**Mean nearest-neighbour distance and Debye temperature of crystals that contain lanthanum: calculated values**

The mean nearest-neighbour distance and Debye temperature of 8 crystals that contain lanthanum have been calculated with PBEsol, using GPAW 26.7.0. The results are collected in the following table.

```
crystal,structure,mean nearest-neighbour distance (Å),elastic Debye temperature (K)
LaZn,CsCl type,3.196,225.2
LaMg2Ag,Heusler,3.100,217.4
LiLaAg2,P4/mmm,3.079,194.3
LaGa2,P6/mmm,2.755,330.2
LaCeO3,P3m1,2.384,335.9
LaLuO3,P3m1,2.269,266.4
LaScO3,P-6m2,2.208,380.5
La2ScAlO6,P4/mmm,2.072,623.3
```

The smallest mean nearest-neighbour distance was calculated for La2ScAlO6 and the largest for LaZn, with values of 2.072 Å and 3.196 Å respectively. Where the Debye temperature is higher, the mean nearest-neighbour distance is mostly smaller. An exception is found in LaZn and LiLaAg2: the Debye temperature of LaZn is higher (225.2 K against 194.3 K), yet its mean nearest-neighbour distance is larger (3.196 Å against 3.079 Å).